# Lattice parameter b, formation energy, density and lattice parameter a for a set of crystals of space group C222 that contain silver

The lattice parameter b, formation energy, density and lattice parameter a listed here for 6 crystals of space group C222 that contain silver are calculated values. We obtained them with LDA in VASP 6.6.1.

```json
[
  {"crystal": "Mg3Cu3Ag2", "b (Å)": 8.072, "formation energy (eV/atom)": -0.0749, "density (g/cm³)": 6.770, "a (Å)": 5.38},
  {"crystal": "Mg3Ag5", "b (Å)": 8.527, "formation energy (eV/atom)": -0.2163, "density (g/cm³)": 7.638, "a (Å)": 5.57},
  {"crystal": "Li2AgAu5", "b (Å)": 8.130, "formation energy (eV/atom)": -0.3490, "density (g/cm³)": 14.803, "a (Å)": 5.53},
  {"crystal": "Mg3Cu2Ag3", "b (Å)": 8.397, "formation energy (eV/atom)": -0.1162, "density (g/cm³)": 7.092, "a (Å)": 5.36},
  {"crystal": "Mg3CuAg4", "b (Å)": 8.459, "formation energy (eV/atom)": -0.1644, "density (g/cm³)": 7.380, "a (Å)": 5.47},
  {"crystal": "AgAuSn8", "b (Å)": 11.668, "formation energy (eV/atom)": -0.0608, "density (g/cm³)": 8.574, "a (Å)": 6.43}
]
```

Across the table, a higher density tends to go with a larger lattice parameter a. Li2AgAu5 and Mg3Ag5 are an example where the tendency fails: the density of Li2AgAu5 is higher (14.803 g/cm³ against 7.638 g/cm³), and still its lattice parameter a, 5.53 Å, is smaller than the 5.57 Å found for Mg3Ag5. The largest lattice parameter a here is that of AgAuSn8, 6.43 Å, and the smallest is that of Mg3Cu2Ag3, 5.36 Å. Averaging the lattice parameter a over the 3 crystals that contain copper gives 5.40 Å. The same average over the other crystals gives 5.84 Å.